Calculated maximum zone-centre phonon frequency without LO shift and transverse speed of sound for crystals that contain gallium

This table covers 14 crystals that contain gallium. It gives their maximum zone-centre phonon frequency without LO shift and transverse speed of sound, calculated with SevenNet-l3i5. The program was SevenNet.

| crystal | max. phonon at Γ, no LO shift (cm⁻¹) | transverse speed of sound (km/s) |
|---|---|---|
| GdGa2InO6 (Cm) | 642 | 2.73 |
| AlGa2InO6 (R3) | 647 | 3.75 |
| AlGaInN3 (P2_1) | 671 | 3.79 |
| ScGaCu2O4 (P-3m1) | 730 | 3.01 |
| Al2Ga3InN6 (Pm) | 719 | 3.99 |
| Na2AlGaO4 (C2/m) | 575 | 4.28 |
| Y3GaN4 (P-43m) | 574 | 2.67 |
| ScGaBi2O6 (R3) | 637 | 2.46 |
| GaNiAgPd (Cm) | 226 | 1.49 |
| GaInP2 (P-4m2) | 335 | 2.95 |
| MgGaIn2 (I-4m2) | 151 | 0.60 |
| GaInS2 (P4/mmm) | 240 | 2.12 |
| AlGa3Ag4Se8 (C2) | 332 | 1.72 |
| Ga2InAsP2 (Cm) | 330 | 2.77 |

The transverse speed of sound and the maximum zone-centre phonon frequency without LO shift tend to rise together. A higher transverse speed of sound usually comes with a higher maximum zone-centre phonon frequency without LO shift. Not every pair fits. For Na2AlGaO4 the transverse speed of sound is 4.28 km/s and the maximum zone-centre phonon frequency without LO shift is 575 cm⁻¹. For ScGaCu2O4 they are 3.01 km/s and 730 cm⁻¹. The maximum zone-centre phonon frequency without LO shift of Na2AlGaO4 is lower, although its transverse speed of sound is higher. The tendency also fails for GaInP2 compared with ScGaBi2O6. GaInP2 has the higher transverse speed of sound (2.95 km/s against 2.46 km/s). Its maximum zone-centre phonon frequency without LO shift is nevertheless lower (335 cm⁻¹ against 637 cm⁻¹). Compare GdGa2InO6 and Ga2InAsP2. Transverse speed of sound: 2.73 km/s and 2.77 km/s. Maximum zone-centre phonon frequency without LO shift: 642 cm⁻¹ and 330 cm⁻¹. Similar transverse speed of sound, different maximum zone-centre phonon frequency without LO shift. The mean transverse speed of sound is 3.51 km/s for the 5 crystals that contain aluminium, and 2.31 km/s for the rest. Some of these crystals exist only as calculations. Whether all of them can be made is not shown here.